**Electron affinity, band gap and ionisation energy of sheets that contain niobium**

Using CP2K 2026.2 with PBE, we obtained the electron affinity, band gap and ionisation energy of 6 sheets that contain niobium, listed below. The crystal structures were relaxed beforehand with PBE+D3(BJ).

| crystal | form | electron affinity (eV) | band gap (eV) | ionisation energy (eV) |
|---|---|---|---|---|
| NbS2Cl2 | single layer | 3.992 | 1.6 | 5.62 |
| NaNbCl6 | 2 layers | 5.395 | 2.2 | 7.62 |
| Nb2O5 | 2 layers | 6.545 | 2.7 | 9.28 |
| NbMoS4 | single layer | 5.910 | 0.0 | 6.02 |
| Nb3Br8 | 2 layers | 4.340 | 0.2 | 4.57 |
| NbIBrO | 2 layers | 4.800 | 0.8 | 5.55 |

Nb2O5 shows the largest band gap in the table, at 2.7 eV, while NbMoS4 shows the smallest, at 0.0 eV. As a general tendency, the ionisation energy is higher in crystals whose band gap is larger. An exception appears for NbIBrO and NbMoS4, where NbIBrO has the larger band gap (0.8 eV against 0.0 eV) but a lower ionisation energy (5.55 eV against 6.02 eV).